# Calculated formation energy, mean nearest-neighbour distance, minimum direct gap and density for crystals that contain gallium

Using VASP 6.6.1 and the r2SCAN+D3(BJ) method, we computed the formation energy, mean nearest-neighbour distance, minimum direct gap and density for 11 crystals that contain gallium, and the table gathers them in one place.

| crystal | structure | formation energy (eV/atom) | mean nearest-neighbour distance (Å) | minimum direct gap (eV) | density (g/cm³) |
|---|---|---|---|---|---|
| Ga8Te4Se3S | P3m1 | −0.52 | 2.4878 | 0.56 | 5.15 |
| Ga4Te2SeS | P3m1 | −0.53 | 2.4793 | 0.63 | 5.05 |
| GaSb3Te2SeS3 | Cm | −0.28 | 2.6233 | 0.64 | 5.37 |
| GaB3PN3 | P3m1 | 0.05 | 1.6840 | 0.78 | 2.78 |
| Ga3In3Se4S2 | Cm | −0.68 | 2.4721 | 1.17 | 4.94 |
| GaInSeS | P-6m2 | −0.71 | 2.4793 | 1.23 | 4.82 |
| AlGa2In3Se3S3 | Cm | −0.72 | 2.4755 | 1.27 | 4.61 |
| Ga6TeSe5 | Cm | −0.62 | 2.4577 | 1.27 | 5.10 |
| Ga7InSe7S | P3m1 | −0.68 | 2.4573 | 1.34 | 4.99 |
| GaB4As2N3 | Cm | −0.27 | 1.5939 | 1.77 | 3.75 |
| Ga2SeS | P-3m1 | −0.74 | 2.3918 | 1.81 | 4.53 |

Of all the crystals in the table, Ga2SeS has the largest minimum direct gap, at 1.81 eV, and Ga8Te4Se3S has the smallest, at 0.56 eV. On the whole, the minimum direct gap and the mean nearest-neighbour distance move in opposite directions: where the minimum direct gap is larger, the mean nearest-neighbour distance is usually smaller. The tendency does not hold everywhere. Compared with GaB3PN3, AlGa2In3Se3S3 has a larger minimum direct gap (1.27 eV against 0.78 eV) but a larger mean nearest-neighbour distance (2.4755 Å against 1.6840 Å). The 4 crystals that contain tellurium have a mean minimum direct gap of 0.78 eV, while the rest average 1.34 eV.